Crystals of space group P3m1: Poisson's ratio, minimum optical phonon frequency, shear modulus and elastic constant C12

Calculations with PET-MAD-S 1.6, run in UPET 0.3.1, supplied the Poisson's ratio, minimum optical phonon frequency, shear modulus and elastic constant C12 of the 17 crystals of space group P3m1 collected in the table below.

```
crystal,Poisson's ratio,min. optical phonon at Γ (cm⁻¹),shear modulus (GPa),C12 (GPa)
B3P2N,0.209,211,146.6,145
Ga3As2P,0.237,58,43.1,39
Ga4SbAs2P,0.239,48,39.5,41
AlGa2SbP2,0.254,56,39.5,39
Al3Ga3Sb5As,0.258,31,30.9,36
Ga2InBi3,0.263,30,21.9,24
TaV2Si3C6,0.267,77,116.0,108
GaBN2,0.282,267,130.7,176
CsRbZrF6,0.291,45,13.4,21
TiAl2Pt,0.310,85,55.1,93
ScAl2GaN4,0.310,97,78.7,117
BeHgS2,0.312,59,29.4,45
Al3Cu4Ag3,0.325,34,42.6,84
Al2CuPt,0.325,88,49.1,85
Mg2PCl,0.326,95,21.2,37
Cd5HgTe3S3,0.377,13,12.1,36
InCuAgAu,0.402,50,19.9,83
```

As a rule, crystals with a higher elastic constant C12 here also have a higher shear modulus, though the pattern is not without exceptions. The comparison between InCuAgAu and Al3Ga3Sb5As breaks the pattern. The elastic constant C12 is 83 GPa for InCuAgAu and 36 GPa for Al3Ga3Sb5As, but the shear modulus of InCuAgAu, 19.9 GPa, is lower than the 30.9 GPa found for Al3Ga3Sb5As. A second exception involves BeHgS2 and Ga3As2P: BeHgS2 has the higher elastic constant C12, 45 GPa against 39 GPa, yet its shear modulus is lower, at 29.4 GPa compared with 43.1 GPa for Ga3As2P. The highest elastic constant C12 in the table belongs to GaBN2, at 176 GPa, while CsRbZrF6 sits at the other end with 21 GPa. Among the 3 entries that contain nitrogen, the mean elastic constant C12 is 146 GPa, while for the others it is 55 GPa.

Calculations of this kind cannot tell whether all of these crystals can actually be made, and some of them exist only on paper.